Table of density and volume per atom for crystals of space group Fd-3m that contain oxygen

The table holds calculated density and volume per atom. It covers 12 crystals of space group Fd-3m that contain oxygen. The calculations used PET-OMat-S in UPET 0.3.1. The mean atomic mass is not a calculated result. It follows from the formula.

```
crystal   density (g/cm³)  volume per atom (Å³)  mean atomic mass (u)
Al3O4               3.462                 9.933                    21
Sc2Si2O7            4.162                 9.359                    23
LiNiO2              4.680                 8.660                    24
MnO2                4.157                11.576                    29
Zn3O4               5.544                11.130                    37
Gd2Ti2O7            6.433                12.256                    47
Mg2Re2O7            6.820                11.799                    48
La2Zr2O7            5.941                14.541                    52
Y2Hf2O7             7.416                13.166                    59
RbRe2O6             6.681                15.297                    62
Cd2Re2O7            8.438                12.689                    64
CsW2O6              6.816                16.148                    66
```

There is a positive tendency. Where the volume per atom is larger, the mean atomic mass is mostly higher too. An exception: Al3O4 has a larger volume per atom than LiNiO2 (9.933 Å³ against 8.660 Å³). Its mean atomic mass is lower all the same (21 u against 24 u).

Likewise, the volume per atom of La2Zr2O7, 14.541 Å³, is larger than that of Cd2Re2O7, 12.689 Å³. The mean atomic mass of La2Zr2O7 is lower, however: 52 u compared with 64 u. Same volume per atom, nearly: 11.576 Å³ for MnO2, 11.799 Å³ for Mg2Re2O7. The mean atomic mass, however, is 29 u and 48 u. The volume per atom is largest for CsW2O6, 16.148 Å³, and smallest for LiNiO2, 8.660 Å³.